## Density of states near the Fermi level and formation energy for a set of crystals that contain indium

LDA calculations in SIESTA give the density of states near the Fermi level and formation energy of the 14 crystals that contain indium listed here. Unlike the other columns, the mean atomic mass comes from the formula alone.

```json
[
  {"crystal": "GaIn2SbAs2 (P3m1)", "DOS within 0.2 eV of the Fermi level (states/eV per atom)": 0.065, "mean atomic mass (u)": 95.2, "formation energy (eV/atom)": -0.16},
  {"crystal": "InB3N4 (P-6m2)", "DOS within 0.2 eV of the Fermi level (states/eV per atom)": 0.072, "mean atomic mass (u)": 25.4, "formation energy (eV/atom)": 0.42},
  {"crystal": "In4AsN3 (Cm)", "DOS within 0.2 eV of the Fermi level (states/eV per atom)": 0.109, "mean atomic mass (u)": 72.0, "formation energy (eV/atom)": -0.14},
  {"crystal": "In2CuAgPt4 (P4/mmm)", "DOS within 0.2 eV of the Fermi level (states/eV per atom)": 0.240, "mean atomic mass (u)": 147.7, "formation energy (eV/atom)": -0.30},
  {"crystal": "InAg6Au (P4/mmm)", "DOS within 0.2 eV of the Fermi level (states/eV per atom)": 0.262, "mean atomic mass (u)": 119.9, "formation energy (eV/atom)": -0.05},
  {"crystal": "In3CoAu (P3m1)", "DOS within 0.2 eV of the Fermi level (states/eV per atom)": 0.319, "mean atomic mass (u)": 120.1, "formation energy (eV/atom)": -0.07},
  {"crystal": "InCuSn (Cm)", "DOS within 0.2 eV of the Fermi level (states/eV per atom)": 0.324, "mean atomic mass (u)": 99.0, "formation energy (eV/atom)": 0.15},
  {"crystal": "In2Au2PdSb (P-4m2)", "DOS within 0.2 eV of the Fermi level (states/eV per atom)": 0.347, "mean atomic mass (u)": 142.0, "formation energy (eV/atom)": -0.03},
  {"crystal": "ScInAg2 (Heusler)", "DOS within 0.2 eV of the Fermi level (states/eV per atom)": 0.376, "mean atomic mass (u)": 93.9, "formation energy (eV/atom)": -0.40},
  {"crystal": "GaIn (CsCl type)", "DOS within 0.2 eV of the Fermi level (states/eV per atom)": 0.396, "mean atomic mass (u)": 92.3, "formation energy (eV/atom)": 0.07},
  {"crystal": "GaIn2Te4 (P3m1)", "DOS within 0.2 eV of the Fermi level (states/eV per atom)": 0.447, "mean atomic mass (u)": 115.7, "formation energy (eV/atom)": -0.20},
  {"crystal": "AlIn2P3 (P-3m1)", "DOS within 0.2 eV of the Fermi level (states/eV per atom)": 0.463, "mean atomic mass (u)": 58.3, "formation energy (eV/atom)": -0.13},
  {"crystal": "InNi2Cu (F-43m)", "DOS within 0.2 eV of the Fermi level (states/eV per atom)": 0.558, "mean atomic mass (u)": 73.9, "formation energy (eV/atom)": 0.01},
  {"crystal": "InSi (zinc blende)", "DOS within 0.2 eV of the Fermi level (states/eV per atom)": 0.656, "mean atomic mass (u)": 71.5, "formation energy (eV/atom)": 0.47}
]
```

Of all entries, InSi has the highest density of states near the Fermi level (0.656 states/eV per atom) and GaIn2SbAs2 the lowest (0.065 states/eV per atom). Sorting by density of states near the Fermi level leaves the formation energy without any clear pattern.